Computed elastic constant C11, elastic constant C13 and formation energy of selected crystals of space group P4/mmm

Calculations with MACE-MPA-0 in MACE provided the elastic constant C11, elastic constant C13 and formation energy of the 14 crystals of space group P4/mmm in the table.

| crystal | C11 (GPa) | C13 (GPa) | formation energy (eV/atom) |
|---|---|---|---|
| BaSrH4 | 61.8 | 17.5 | −0.5528 |
| HfNiPb5 | 65.7 | 54.9 | 0.2534 |
| Y2Sc2O | 116.2 | 57.5 | −1.1839 |
| AlInAu6 | 121.7 | 105.8 | −0.1473 |
| La2NbCoS6 | 124.9 | 55.8 | −1.1609 |
| Gd2Al4Ga4Co | 158.4 | 47.5 | −0.4449 |
| Ti2SiGe | 199.1 | 126.2 | −0.4730 |
| Mn6GePbC2 | 223.8 | 64.5 | −0.0387 |
| Mg2TaPt3 | 247.6 | 118.0 | −0.7983 |
| Fe5Co3Pt2 | 299.5 | 179.8 | −0.0954 |
| Fe6Pd5Pt | 307.4 | 138.5 | −0.0823 |
| Ta5Nb2Ru7 | 318.1 | 152.9 | −0.2919 |
| SrCaZr2O6 | 319.0 | 77.8 | −3.2876 |
| MgHfAl2O6 | 348.2 | 120.2 | −2.7885 |

Fe5Co3Pt2 has the highest elastic constant C13 of all entries, 179.8 GPa, while BaSrH4 has the lowest elastic constant C13, 17.5 GPa. For most pairs of crystals in the table, the one with the higher elastic constant C11 also has the higher elastic constant C13.

Compared with Ti2SiGe, SrCaZr2O6 has a higher elastic constant C11 (319.0 GPa against 199.1 GPa) and nevertheless a lower elastic constant C13 (77.8 GPa against 126.2 GPa). A further exception is MgHfAl2O6: its elastic constant C11 of 348.2 GPa is higher than that of Fe5Co3Pt2 (299.5 GPa), yet its elastic constant C13 of 120.2 GPa is lower than that of Fe5Co3Pt2 (179.8 GPa). Grouping the table by whether the crystals contain platinum gives a mean elastic constant C13 of 145.4 GPa for those 3 crystals and 80.1 GPa for the others.

It cannot be concluded from these calculations that all of the crystals can be made. Some have not been realized outside computation.